Computed outward shift of the neighbours and maximum shift of a host atom for point defects in crystals that contain germanium

Each of the 7 point defects in crystals that contain germanium in the table was calculated with SevenNet-0 using SevenNet, and the columns give their outward shift of the neighbours and maximum shift of a host atom.

| crystal | crystal structure | defect | mean outward shift of neighbours (Å) | max. shift of a host atom (Å) |
|---|---|---|---|---|
| Si2GeSn3N8 | Pm | Si vacancy (site 2 of 2), cell of 27 atoms | 0.207 | 0.5 |
| Si5GeN8 | Pm | Ge-on-Si antisite (site 2 of 5), cell of 42 atoms | 0.085 | 0.1 |
| Mg8SiGe3 | Pm-3m | Mg vacancy, cell of 23 atoms | 0.056 | 0.1 |
| GeSb2Te4 | – | Te-on-Sb antisite (site 2 of 2), sheet, cell of 28 atoms | 0.025 | 0.4 |
| RuGe | CsCl type | Ru vacancy, cell of 31 atoms | 0.006 | 0.0 |
| TiGeO4 | Cmmm | O vacancy (next to 1 Ge and 2 Ti), cell of 23 atoms | −0.148 | 0.7 |
| Ge3Sn | P6_3mc | Ge vacancy (next to 1 Ge and 3 Sn), cell of 31 atoms | −0.388 | 0.4 |

- The largest outward shift of the neighbours in the table belongs to the Si vacancy in Si2GeSn3N8 (0.207 Å), the smallest to the Ge vacancy in Ge3Sn (−0.388 Å).
- For these crystals, the outward shift of the neighbours and the maximum shift of a host atom appear to be unrelated.
- Among the entries, 3 crystals contain silicon. Their outward shift of the neighbours averages 0.116 Å, while the others average −0.126 Å.